For 15 point defects in crystals that contain arsenic, the outward shift of the neighbours and maximum shift of a host atom were calculated with PBEsol in GPAW 26.7.0. The results are listed in the table below.

```
crystal,crystal structure,defect,mean outward shift of neighbours (Å),max. shift of a host atom (Å)
GaBSbAs,R3m,"Sb vacancy, cell of 27 atoms",0.145,0.74
AlGa4As5,Imm2,"As vacancy (next to 2 Al and 2 Ga), cell of 29 atoms",-0.290,0.33
Al3Tl3SbAs2P3,P31m,"Tl vacancy (next to 3 P and 1 Sb), cell of 35 atoms",-0.301,0.33
Al3AsP2,P3m1,"Al-on-P antisite (site 1 of 2), cell of 24 atoms",0.162,0.20
RbZn4As3,P4/mmm,"Zn-on-As antisite (4-fold site), cell of 32 atoms",0.008,0.16
Ga2SbAs,P-4m2,"Ga-on-Sb antisite, +2.4% biaxial strain in the (001) plane, cell of 32 atoms",-0.142,0.15
AlGaSbAs,P3m1,"As-on-Sb antisite, cell of 36 atoms",-0.127,0.15
AlInAsP,P3m1,"Al-on-In antisite, cell of 36 atoms",-0.133,0.14
AlIn2As3,I-4m2,"As-on-Al antisite, cell of 30 atoms",0.114,0.11
ZrHfAs4,Pmn2_1,"As vacancy (next to 2 As, 2 Hf and 3 Zr), cell of 23 atoms",0.011,0.11
Ca3Ag3AsP2,P-6,"Ca vacancy, cell of 26 atoms",-0.039,0.11
Sr2AsH,P4/mmm,"H vacancy, cell of 31 atoms",0.085,0.09
NbMoAs2,P-3m1,"As vacancy (site 2 of 2), cell of 31 atoms",0.032,0.08
AlGa3In2As6,P3m1,"Ga-on-As antisite (site 4 of 6), cell of 36 atoms",-0.021,0.03
Ca3AsCl3,Pm-3m,"Cl vacancy, cell of 27 atoms",0.021,0.02
```

The maximum shift of a host atom ranges from 0.02 Å for the Cl vacancy in Ca3AsCl3 to 0.74 Å for the Sb vacancy in GaBSbAs. Here the maximum shift of a host atom and the outward shift of the neighbours do not vary together in any recognizable way. Among the 4 crystals that contain antimony, the maximum shift of a host atom averages 0.34 Å, and among the others it averages 0.13 Å.